# Computed values for single layers: effective hole mass and mean nearest-neighbour distance

The table below lists the calculated effective hole mass and mean nearest-neighbour distance of 15 single layers, obtained with revTPSS in VASP.

```
crystal      hole mass (mₑ)  mean nearest-neighbour distance (Å)
AgBiSb2Se6             0.26                                2.591
W2MoTeSe2S3            0.56                                2.461
AgBiP2Se6              0.95                                2.334
GeSnBi4Te8             0.62                                3.040
Pb2SeS                 0.15                                2.742
Ge2Bi2S5               2.87                                2.720
Pb8Se5S3               0.15                                2.758
Ge2Bi2Te5              0.56                                3.007
AgBiAs2Se6             0.31                                2.441
PbS                    0.17                                2.682
Pb8SeS7                0.17                                2.697
W2MoSe2S4              0.49                                2.427
PbSe                   0.13                                2.805
W2MoTe3Se2S            0.56                                2.546
W2MoTe4Se2             0.53                                2.629
```

For these crystals, the effective hole mass and the mean nearest-neighbour distance appear to vary independently of each other. The mean nearest-neighbour distance spans from 2.334 Å for AgBiP2Se6 up to 3.040 Å for GeSnBi4Te8.